Calculated bulk modulus, lattice parameter c, maximum zone-centre phonon frequency without LO shift and minimum direct gap of crystals with the wurtzite structure

The table lists the bulk modulus, lattice parameter c, maximum zone-centre phonon frequency without LO shift and minimum direct gap of 6 crystals with the wurtzite structure, all calculated with PBE in GPAW 26.7.0.

```json
[
  {"crystal": "AlAs", "bulk modulus (GPa)": 67.4, "c (Å)": 6.652, "max. phonon at Γ, no LO shift (cm⁻¹)": 349.8, "minimum direct gap (eV)": 1.7},
  {"crystal": "MgS", "bulk modulus (GPa)": 55.8, "c (Å)": 6.488, "max. phonon at Γ, no LO shift (cm⁻¹)": 329.0, "minimum direct gap (eV)": 3.4},
  {"crystal": "CdS", "bulk modulus (GPa)": 54.0, "c (Å)": 6.820, "max. phonon at Γ, no LO shift (cm⁻¹)": 282.2, "minimum direct gap (eV)": 1.1},
  {"crystal": "CuCl", "bulk modulus (GPa)": 48.6, "c (Å)": 6.340, "max. phonon at Γ, no LO shift (cm⁻¹)": 247.0, "minimum direct gap (eV)": 0.5},
  {"crystal": "CuBr", "bulk modulus (GPa)": 42.4, "c (Å)": 6.668, "max. phonon at Γ, no LO shift (cm⁻¹)": 163.5, "minimum direct gap (eV)": 0.4},
  {"crystal": "CuI", "bulk modulus (GPa)": 38.1, "c (Å)": 7.090, "max. phonon at Γ, no LO shift (cm⁻¹)": 137.0, "minimum direct gap (eV)": 1.1}
]
```

The calculated bulk modulus was highest for AlAs (67.4 GPa) and lowest for CuI (38.1 GPa). The maximum zone-centre phonon frequencies without LO shift and the bulk moduli put the crystals in the same order, with no exception.